The following table holds calculated change in volume per atom and distance to the site's neighbours for 6 point defects in crystals that contain tellurium. The calculations used SG4 and were run in VASP.

| crystal | crystal structure | defect | change in volume (%) | mean distance to neighbours (Å) |
|---|---|---|---|---|
| CuAgHgSnTe4 | I-4 | Mg-doped, cell of 40 atoms | 1.903 | 2.78 |
| In3CuP2Te2 | P-4m2 | Si-doped, cell of 32 atoms | 0.205 | 2.54 |
| In2CuAgTe2Se2 | C2 | Sb-doped, cell of 32 atoms | −0.267 | 2.69 |
| PdTe | NiAs type | Se-doped, cell of 32 atoms | −0.883 | 2.72 |
| ZnCuAgSiTe4 | I-4 | B-doped, cell of 32 atoms | −2.593 | 2.30 |
| HgTe | zinc blende | B-doped, cell of 32 atoms | −3.169 | 2.32 |

Of the crystals in the table, Mg-doped CuAgHgSnTe4 has the largest change in volume per atom, 1.903 %, and B-doped HgTe the smallest change in volume per atom, −3.169 %. The distance to the site's neighbours and the change in volume per atom mostly rise together: crystals with a larger distance to the site's neighbours usually show a larger change in volume per atom. The tendency does not hold for Se-doped PdTe and Si-doped In3CuP2Te2. Although Se-doped PdTe has a larger distance to the site's neighbours (2.72 Å, compared with 2.54 Å), its change in volume per atom is smaller: −0.883 % against 0.205 %.